The density, longitudinal speed of sound and Debye temperature given here for 11 crystals of space group P-4m2 were obtained by calculation, with PBE+D3(BJ) as the method and CP2K 2026.2 as the code.

| crystal | density (g/cm³) | longitudinal speed of sound (km/s) | elastic Debye temperature (K) |
|---|---|---|---|
| CdHgS2 | 6.087 | 3.560 | 176 |
| GeSn2C | 6.003 | 4.526 | 304 |
| InBAs2 | 5.607 | 4.847 | 331 |
| In2PN | 5.561 | 4.891 | 303 |
| CdSnAs2 | 5.522 | 3.798 | 211 |
| AlInB2Sb4 | 5.478 | 4.545 | 286 |
| AlInAs2 | 4.733 | 4.738 | 295 |
| GaAlN2 | 4.706 | 8.468 | 724 |
| AlBAs2 | 4.311 | 6.400 | 483 |
| Al2SbAs | 4.028 | 5.157 | 326 |
| AlInP2 | 3.703 | 5.862 | 378 |

Of the crystals in the table, CdHgS2 has the highest density, at 6.087 g/cm³, and AlInP2 the lowest density, at 3.703 g/cm³. In general, a higher density goes along with a lower longitudinal speed of sound in these crystals, with some exceptions.

The tendency does not hold for InBAs2 and CdSnAs2. Here the crystal with the higher density is InBAs2 (5.607 g/cm³ against 5.522 g/cm³), but the longitudinal speed of sound of InBAs2 (4.847 km/s) is higher than that of CdSnAs2 (3.798 km/s). If the crystals that contain aluminium are taken separately, their 6 values of density average 4.493 g/cm³, whereas the others average 5.756 g/cm³. The crystals AlInAs2 and GaAlN2 have nearly the same density (4.733 g/cm³ and 4.706 g/cm³) but clearly different values of longitudinal speed of sound, 4.738 km/s and 8.468 km/s respectively.